Crystals with the half-Heusler structure: elastic constant C44 and isotopically pure lattice thermal conductivity at 300 K

The table below lists the elastic constant C44 and isotopically pure lattice thermal conductivity at 300 K of 10 crystals with the half-Heusler structure, all calculated with PET-OMAD-S in UPET.

<table>
<tr><th>crystal</th><th>C44 (GPa)</th><th>lattice thermal conductivity at 300 K, single isotopes (W/(m K))</th></tr>
<tr><td>ScPtSb</td><td>62</td><td>13</td></tr>
<tr><td>HfNiSn</td><td>62</td><td>15</td></tr>
<tr><td>NbRhPb</td><td>43</td><td>10</td></tr>
<tr><td>NbRhGe</td><td>91</td><td>34</td></tr>
<tr><td>LiZnP</td><td>60</td><td>9</td></tr>
<tr><td>ZrPtGe</td><td>72</td><td>14</td></tr>
<tr><td>ZrPdSi</td><td>63</td><td>28</td></tr>
<tr><td>ScNiSb</td><td>60</td><td>13</td></tr>
<tr><td>NbRhSi</td><td>94</td><td>37</td></tr>
<tr><td>TiCoSb</td><td>64</td><td>19</td></tr>
</table>

Looking down the columns, crystals with a higher elastic constant C44 usually also show a higher isotopically pure lattice thermal conductivity at 300 K. ZrPtGe and ZrPdSi go against the trend. The elastic constant C44 is higher for ZrPtGe (72 GPa versus 63 GPa), but the isotopically pure lattice thermal conductivity at 300 K of ZrPtGe (14 W/(m K)) is lower than that of ZrPdSi (28 W/(m K)). ScPtSb and ZrPdSi have nearly the same elastic constant C44 (62 GPa and 63 GPa), but their isotopically pure lattice thermal conductivity at 300 K differs clearly: 13 W/(m K) against 28 W/(m K).